The table lists the formation energy and mean nearest-neighbour distance of 10 crystals that contain gallium, which we calculate with MACE-MPA-0 in MACE. Unlike the other columns, the mean atomic mass follows directly from the formula.

```
crystal       structure  formation energy (eV/atom)  mean atomic mass (u)  mean nearest-neighbour distance (Å)
ScAlGa3InN6          Cm                       -0.70                  40.0                                 1.97
AlGa5PN5           P3m1                       -0.53                  39.7                                 1.98
Sc3GaO6             R-3                       -3.23                  30.1                                 2.03
AlGa3Au4O8        P-3m1                       -1.46                  72.0                                 2.04
AlGaIn2As2N2         Pm                       -0.23                  63.0                                 2.15
GaInP2           Pmn2_1                       -0.31                  61.6                                 2.43
Al3GaIn3P7          R3m                       -0.39                  50.9                                 2.44
AlGa2In2As5          P1                       -0.32                  77.1                                 2.52
GaInSbAs         P222_1                       -0.19                  95.3                                 2.62
GaIn2Tl2Sb5        Imm2                       -0.02                 131.7                                 2.81
```

- Crystals with a larger mean nearest-neighbour distance mostly have a higher mean atomic mass as well.
- Al3GaIn3P7 and AlGa3Au4O8 go against this tendency: Al3GaIn3P7 has the larger mean nearest-neighbour distance (2.44 Å against 2.04 Å), yet its mean atomic mass is lower, 50.9 u against 72.0 u.
- GaIn2Tl2Sb5 has the largest mean nearest-neighbour distance in the table, 2.81 Å, and ScAlGa3InN6 has the smallest mean nearest-neighbour distance, 1.97 Å.
- We find nearly the same mean nearest-neighbour distance for Sc3GaO6 and AlGa3Au4O8, 2.03 Å and 2.04 Å, while their values of mean atomic mass, 30.1 u and 72.0 u, differ clearly.